The table lists the volume per atom and formation energy of 11 crystals that contain aluminium. All values were calculated with PBEsol in VASP.

| crystal | volume per atom (Å³) | formation energy (eV/atom) |
|---|---|---|
| Al2Ga2GeSb2Te (C2) | 27.743 | -0.1284 |
| AlGa3InSbAs4 (Cm) | 24.980 | -0.2447 |
| Al3InAs2P2 (Fmm2) | 22.772 | -0.4173 |
| Al5Ga (C2/m) | 16.326 | 0.0050 |
| Al6Au5Pd (C2/m) | 16.247 | -0.4240 |
| AlW (Cmmm) | 15.087 | 0.0171 |
| Al3Co (R-3m) | 14.031 | -0.1699 |
| Al2GaPN2 (P3m1) | 13.614 | -0.6319 |
| Al4NiRhRu2 (Pmm2) | 12.842 | -0.8020 |
| YAl4N5 (I4/m) | 9.722 | -1.2870 |
| MgAl2O4 (R3m) | 9.452 | -3.0442 |

The volume per atom of Al2Ga2GeSb2Te is 27.743 Å³, the largest in the table. The volume per atom of MgAl2O4 is 9.452 Å³, the smallest. As a tendency, the volume per atom is larger in crystals whose formation energy is higher. This does not hold for every pair. AlW does not fit the pattern when set beside AlGa3InSbAs4. Its formation energy is higher (0.0171 eV/atom against -0.2447 eV/atom). Its volume per atom is smaller (15.087 Å³ against 24.980 Å³). The mean volume per atom is 20.666 Å³ for the 4 crystals that contain gallium. It is 14.308 Å³ for the remaining crystals.